# Crystals of space group P3m1 that contain sulfur: band gaps

For 14 crystals of space group P3m1 that contain sulfur, the table gives band gaps. The values come from r2SCAN+rVV10 calculations run in VASP. Geometries come from a prior relaxation with r2SCAN. The column of mean atomic mass is taken from the formulas alone.

| crystal | band gap (eV) | mean atomic mass (u) |
|---|---|---|
| ZnPbSeS | 0.8 | 95.90 |
| Cd4TeSe2S | 0.4 | 95.91 |
| Hg3Te2S | 0.0 | 148.17 |
| ZnCdSeS | 1.2 | 72.21 |
| ZnCd2HgS4 | 1.0 | 77.38 |
| CdPbSeS | 0.8 | 107.66 |
| MgZn7Se2S6 | 2.1 | 52.02 |
| Hg6TeSeS4 | 0.0 | 128.20 |
| Zn3Te2S | 0.8 | 80.57 |
| Zr2HfPb3S9 | 1.0 | 84.74 |
| Cd3Te2S | 0.5 | 104.08 |
| MgZnSeS | 2.3 | 50.18 |
| ZrHfTiS6 | 0.0 | 56.66 |
| MgBeHgS3 | 1.6 | 55.01 |

The band gap decreases step by step along Zn3Te2S 0.8 eV, Cd3Te2S 0.5 eV, Hg3Te2S 0.0 eV, in which a single element moves down its group. As a rule, the entries with a larger band gap are those with a lower mean atomic mass. The trend does not hold for ZnPbSeS and ZrHfTiS6. Although the band gap of ZnPbSeS is larger (0.8 eV versus 0.0 eV), its mean atomic mass is higher (95.90 u versus 56.66 u). A mean band gap of 2.0 eV holds for the 3 crystals that contain magnesium, against 0.6 eV for the rest.